Here 10 films that contain oxygen appear with their electron affinity and mean nearest-neighbour distance, each computed with PBE using Quantum ESPRESSO 7.5.

| crystal | crystal structure | film | electron affinity (eV) | mean nearest-neighbour distance (Å) |
|---|---|---|---|---|
| LaLuO3(11-20) | P3m1 | 5.6 Å | 1.478 | 2.1456 |
| MgO(110) | rock salt | 15.0 Å | 2.538 | 2.0786 |
| ZrO2(110) | I4_1/amd | 7.1 Å | 2.650 | 2.0064 |
| La2ScInO6(010) | P2_1/c | 8.6 Å | 2.831 | 2.1544 |
| TiSiO4(100) | Pmn2_1 | 8.5 Å | 4.021 | 1.7380 |
| HfTiO4(010) | Pc | 10.0 Å | 4.198 | 1.8945 |
| MgZn2CdO4(010) | Cm | 5.1 Å | 4.269 | 1.9517 |
| ZrGeO4(100) | I-4m2 | 3.9 Å | 4.510 | 1.8805 |
| AlIn2Cu3O6(100) | C2/m | 21.4 Å | 5.480 | 1.9022 |
| Ga2O3(001) | C2/m | 17.1 Å | 5.800 | 1.8754 |

In most pairs of crystals, the one with the larger mean nearest-neighbour distance has the smaller electron affinity. AlIn2Cu3O6(100) breaks the pattern relative to TiSiO4(100). Its mean nearest-neighbour distance is larger (1.9022 Å against 1.7380 Å), and still its electron affinity is larger (5.480 eV against 4.021 eV).